**Computed linear thermal expansion coefficient at 300 K, Poisson's ratio and Young's modulus for crystals that contain boron**

Take 7 crystals that contain boron. Their linear thermal expansion coefficient at 300 K, Poisson's ratio and Young's modulus, as listed below, were obtained from PBE calculations in VASP 6.6.1.

```
crystal,structure,linear thermal expansion at 300 K (×10⁻⁶/K),Poisson's ratio,Young's modulus (GPa)
BAs,zinc blende,4.31,0.140,285
ZrB2,P6/mmm,4.99,0.133,527
HfB2,P6/mmm,5.01,0.137,552
Ti2TaB6,R-3m,5.08,0.153,569
CaB6,Pm-3m,5.73,0.261,214
VB2,P6/mmm,5.78,0.169,566
Be2B,antifluorite,8.38,0.192,270
```

In the table, Be2B has the largest linear thermal expansion coefficient at 300 K. That value is 8.38 ×10⁻⁶/K. At the other end sits BAs, with 4.31 ×10⁻⁶/K. The linear thermal expansion coefficient at 300 K and the Poisson's ratio tend to move together. A larger linear thermal expansion coefficient at 300 K usually comes with a higher Poisson's ratio. There can be exceptions. Not every pair follows this. For ZrB2, the linear thermal expansion coefficient at 300 K is 4.99 ×10⁻⁶/K, above the 4.31 ×10⁻⁶/K of BAs. But the Poisson's ratio of ZrB2 is 0.133, which is lower than the 0.140 of BAs. Compare CaB6 and VB2. Their linear thermal expansion coefficient at 300 K is nearly the same, 5.73 ×10⁻⁶/K and 5.78 ×10⁻⁶/K. Their Poisson's ratio is clearly different, 0.261 and 0.169.